## Computed values of maximum zone-centre phonon frequency without LO shift, lattice parameter a and density for crystals of space group P3m1 that contain sulfur

This table gives calculated values of the maximum zone-centre phonon frequency without LO shift, lattice parameter a and density for 9 crystals of space group P3m1 that contain sulfur, with every calculation done in the unnamed plane-wave code at the r2SCAN+D3(BJ)-ATM level.

| crystal | max. phonon at Γ, no LO shift (cm⁻¹) | a (Å) | density (g/cm³) |
|---|---|---|---|
| Cd4SeS3 | 297.4 | 4.19 | 5.0 |
| Zn2SeS | 338.2 | 3.89 | 4.8 |
| Zn4SeS3 | 342.6 | 3.84 | 4.5 |
| MgZn3S4 | 399.0 | 3.84 | 3.6 |
| Al4Se3S | 473.3 | 3.70 | 3.2 |
| HfSeS | 305.8 | 3.69 | 6.7 |
| GeSeS | 364.4 | 3.51 | 4.7 |
| SiSeS | 524.1 | 3.38 | 3.8 |
| WMoSeS3 | 448.3 | 3.20 | 6.7 |

The two ends of the range of lattice parameter a are Cd4SeS3, with the largest lattice parameter a of 4.19 Å, and WMoSeS3, with the smallest lattice parameter a of 3.20 Å. In most cases, the crystals with a larger lattice parameter a are the ones whose maximum zone-centre phonon frequency without LO shift is lower, so the two properties tend to change in opposite directions. When MgZn3S4 and HfSeS are compared, the tendency is reversed: MgZn3S4 has the larger lattice parameter a, 3.84 Å against 3.69 Å, yet its maximum zone-centre phonon frequency without LO shift is higher, 399.0 cm⁻¹ against 305.8 cm⁻¹. Although the lattice parameter a of Al4Se3S (3.70 Å) is almost equal to that of HfSeS (3.69 Å), the two crystals differ clearly in maximum zone-centre phonon frequency without LO shift, with 473.3 cm⁻¹ and 305.8 cm⁻¹.